The following table gathers 9 crystals that contain tantalum, together with their formation energies as calculated at the PBE level in GPAW. Only the mean atomic mass stands apart here, as it is obtained from the formula and not from the calculations.

| crystal | mean atomic mass (u) | formation energy (eV/atom) |
|---|---|---|
| TaNbO5 (Pmm2) | 50.6 | -2.70 |
| Li2Ta2P3Cl3 (Amm2) | 57.5 | -0.61 |
| Sr2TaBiO6 (Pmm2) | 66.1 | -2.40 |
| Ta3Si5 (Pmmm) | 85.4 | -0.23 |
| TaNbMo2As4 (P-1) | 95.7 | -0.39 |
| HfTa5C6 (C2/m) | 96.3 | -0.73 |
| HfTa3Si3Ge (Pm) | 109.8 | -0.41 |
| TaNbSbAs (Pc) | 117.6 | -0.28 |
| TaAgIr2 (Heusler) | 168.3 | -0.14 |

Of all the crystals here, TaAgIr2 has the highest formation energy (-0.14 eV/atom), while TaNbO5 has the lowest (-2.70 eV/atom). On the whole, the formation energy rises along with the mean atomic mass: where the mean atomic mass is higher, the formation energy is usually higher too. Contrary to this tendency, HfTa3Si3Ge has a higher mean atomic mass than Ta3Si5 (109.8 u against 85.4 u), while its formation energy is lower (-0.41 eV/atom against -0.23 eV/atom).